## Surface energy and density of states near the Fermi level computed for films with (110) faces

We collect here the surface energy and density of states near the Fermi level of 15 films with (110) faces. Each value was computed with PBEsol using VASP.

| crystal | crystal structure | film | surface energy (J/m²) | DOS within 0.2 eV of the Fermi level (states/eV per atom) |
|---|---|---|---|---|
| TiTaC(110) | Imma | 6.5 Å | 2.34 | 0.644 |
| TiAl2Co2(110) | I4mm | 7.9 Å | 2.15 | 0.862 |
| MnAl2Co(110) | P4/mmm | 4.0 Å | 2.28 | 0.932 |
| YSb(110) | rock salt | 13.0 Å | 1.17 | 0.263 |
| Fe4CoPt5(110) | P4/mmm | 3.8 Å | 2.47 | 1.025 |
| CoCu3(110) | Pmmm | 4.1 Å | 1.79 | 0.995 |
| ScBi(110) | rock salt | 8.4 Å | 1.01 | 0.403 |
| Ga4Pt(110) | Ccce | 10.1 Å | 0.80 | 0.349 |
| VPtSi(110) | half-Heusler | 8.1 Å | 1.94 | 0.810 |
| NbAs2(110) | I4/mmm | 12.0 Å | 0.95 | 0.503 |
| Ti2Al3Co(110) | P4mm | 6.1 Å | 1.80 | 1.070 |
| Ga2RhRu(110) | Heusler | 10.6 Å | 1.91 | 0.476 |
| TiNi4Mo(110) | C2/m | 10.1 Å | 2.87 | 0.835 |
| LaSb2(110) | Cmce | 6.6 Å | 0.78 | 0.385 |
| Mo5As4(110) | I4/m | 13.5 Å | 1.16 | 0.567 |

Where the surface energy is higher, the density of states near the Fermi level is usually higher as well. A counterexample is found in TiTaC(110) and CoCu3(110). With 2.34 J/m² against 1.79 J/m², TiTaC(110) has the higher surface energy. With 0.644 states/eV per atom against 0.995 states/eV per atom, its density of states near the Fermi level is still lower than that of CoCu3(110). Another exception involves TiNi4Mo(110) and Ti2Al3Co(110). Here TiNi4Mo(110) has a higher surface energy, 2.87 J/m² versus 1.80 J/m². Its density of states near the Fermi level of 0.835 states/eV per atom is still lower than the 1.070 states/eV per atom of Ti2Al3Co(110). A mean density of states near the Fermi level of 0.977 states/eV per atom is found for the 5 crystals that contain cobalt. The other crystals give a mean of 0.523 states/eV per atom. Ti2Al3Co(110) shows the highest density of states near the Fermi level in the table, with 1.070 states/eV per atom. YSb(110) lies at the other end, with 0.263 states/eV per atom. A similar surface energy does not imply a similar density of states near the Fermi level. VPtSi(110) and Ga2RhRu(110) have surface energies of 1.94 J/m² and 1.91 J/m² but densities of states near the Fermi level of 0.810 states/eV per atom and 0.476 states/eV per atom.